Table below has 7 point defects in crystals that contain titanium. Columns: substitution energy and distance to the site's neighbours. All values calculated with PET-OMat-S in UPET.

```
crystal	crystal structure	defect	substitution energy (eV)	mean distance to neighbours (Å)
TiCrCo4	F-43m	Zr-doped, cell of 24 atoms	-0.2	2.8445
TiNiSi2	P4/mmm	Sc-doped, cell of 32 atoms	0.2	2.6782
TiNb2Mo3	P4/mmm	Cr-doped, cell of 24 atoms	0.6	2.7201
TiCoMo	Ima2	Zn-doped, cell of 24 atoms	0.8	2.5753
TiNbH4	R-3m	Mo-doped, cell of 24 atoms	1.6	1.9135
Rb2TiCl6	Fm-3m	W-doped, cell of 36 atoms	3.8	2.3838
TiAl6Mo	C2/m	Pb-doped, cell of 48 atoms	4.0	2.9553
```

Largest value of substitution energy is for Pb-doped TiAl6Mo (4.0 eV). Smallest is for Zr-doped TiCrCo4 (−0.2 eV). Sorting by distance to the site's neighbours says little about substitution energy here. Defects: neutral. Energies: atoms exchanged with the pure elements.